**Crystals of space group C2/m: formation energy, density and volume per atom**

Each row of the table is one of 6 crystals of space group C2/m. The columns give the formation energy, density and volume per atom. All entries were obtained with r2SCAN+rVV10 in VASP 6.6.1.

```
crystal,formation energy (eV/atom),density (g/cm³),volume per atom (Å³)
InBN2,-0.1842,5.83,10.935
MnPS3,-0.7333,2.97,20.349
HfPtSe4,-0.9103,8.00,23.854
AlBN2,-1.0189,2.50,10.908
GaBN2,-0.5920,4.04,11.148
Sn6Te2Se3S,-0.3784,6.13,27.932
```

Sorted by volume per atom, the table starts with AlBN2 at 10.908 Å³. It ends with Sn6Te2Se3S at 27.932 Å³. The density and the volume per atom tend to rise together. This holds for most, though not necessarily all, entries. Compare InBN2 with MnPS3. InBN2 has the higher density of the two, 5.83 g/cm³ against 2.97 g/cm³. Its volume per atom is still smaller, 10.935 Å³ against 20.349 Å³. This pair is an exception. Mean atomic mass and volume per atom determine the density. Their quotient, in u per Å³, times 1.6605 yields the density in g/cm³. Taken together, the 3 crystals that contain boron average 10.997 Å³ in volume per atom. The remaining crystals average 24.045 Å³.